## Computed values for crystals that contain hydrogen: minimum direct gaps

Below, the minimum direct gaps of 11 crystals that contain hydrogen are shown. These values were obtained from PBE0@PBE calculations in GPAW. The crystal structures were relaxed beforehand with PBEsol. This is a different method. Unlike the other columns, the mean atomic mass is taken from the formula. No calculation is needed for it.

| crystal | structure | minimum direct gap (eV) | mean atomic mass (u) |
|---|---|---|---|
| Ba3ReH7 | P6_3/mmc | 2.22 | 55.0 |
| BaSrLi2H6 | P4/mmm | 3.63 | 24.5 |
| CsH | rock salt | 3.85 | 67.0 |
| NaHSe | Pbcm | 4.02 | 34.3 |
| RbInH8N4 | P4/n | 4.78 | 18.9 |
| NaHS | Pbcm | 4.95 | 18.7 |
| K2MgH4 | I4/mmm | 5.69 | 15.2 |
| LiAgB2H8 | P3m1 | 5.77 | 12.0 |
| LiH2N | I-4 | 5.79 | 5.7 |
| NaHO | Pbcm | 6.05 | 13.3 |
| Na2H6SeSO10 | P1 | 6.89 | 16.2 |

The mean atomic mass and the minimum direct gap tend to move in opposite directions. A higher mean atomic mass is mostly found with a smaller minimum direct gap. Na2H6SeSO10 is an exception. Its mean atomic mass is higher than that of LiAgB2H8 (16.2 u against 12.0 u). Yet its minimum direct gap, 6.89 eV, is larger than that of LiAgB2H8, 5.77 eV.